Density, shear modulus, bulk modulus and transverse speed of sound of crystals of space group Imm2 that contain selenium

For 6 crystals of space group Imm2 that contain selenium, density, shear modulus, bulk modulus and transverse speed of sound were calculated with PET-OMat-S+D3(BJ) using UPET. The results are listed below.

```
crystal      density (g/cm³)  shear modulus (GPa)  bulk modulus (GPa)  transverse speed of sound (km/s)
Zn2HgSe2S                6.1                22.23                60.1                               1.9
Zn2BeSe2S                4.7                35.24                72.7                               2.7
Mg5TeSeS3                2.8                15.19                51.7                               2.3
Cd4HgSe5                 6.0                13.64                49.2                               1.5
Cd5TeSeS3                5.2                14.67                52.5                               1.7
Cd4HgTe3Se2              6.1                12.34                42.6                               1.4
```

Of the crystals, 3 contain mercury. Their density averages 6.1 g/cm³, against 4.2 g/cm³ for the remainder. The table shows a tendency for density to be lower where transverse speed of sound is higher. Compare Zn2HgSe2S and Cd4HgSe5: Zn2HgSe2S has the higher transverse speed of sound (1.9 km/s, 1.5 km/s), yet its density of 6.1 g/cm³ is higher than that of Cd4HgSe5, 6.0 g/cm³.